I ran HSEsol calculations in the unnamed plane-wave code for 7 crystals of three elements, and the table below gives the elastic constant C33, density and volume per atom that came out of them.

<table>
<tr><th>crystal</th><th>C33 (GPa)</th><th>density (g/cm³)</th><th>volume per atom (Å³)</th></tr>
<tr><td>CuPd2Sn (P4/mmm)</td><td>222</td><td>10.982</td><td>14.94</td></tr>
<tr><td>ZrNbC2 (P-3m1)</td><td>555</td><td>7.367</td><td>11.73</td></tr>
<tr><td>SrNiBr6 (R-3m)</td><td>63</td><td>4.396</td><td>29.55</td></tr>
<tr><td>SrNiF6 (R-3m)</td><td>159</td><td>4.570</td><td>11.82</td></tr>
<tr><td>Ti3Co2Cu (P4/mmm)</td><td>231</td><td>6.990</td><td>12.87</td></tr>
<tr><td>HfZn3Al3 (R-3m)</td><td>160</td><td>6.066</td><td>17.81</td></tr>
<tr><td>SrNiCl6 (R-3m)</td><td>85</td><td>3.080</td><td>24.20</td></tr>
</table>

No crystal in the table has an elastic constant C33 above that of ZrNbC2, which is 555 GPa, or below that of SrNiBr6, which is 63 GPa. The elastic constant C33 and the density broadly go together here, so that a higher elastic constant C33 usually comes with a higher density. ZrNbC2 and CuPd2Sn go against the trend. With an elastic constant C33 of 555 GPa, ZrNbC2 lies above CuPd2Sn at 222 GPa, while its density is lower, at 7.367 g/cm³ against 10.982 g/cm³. The 3 crystals that contain nickel have a mean elastic constant C33 of 102 GPa, while the others average 292 GPa.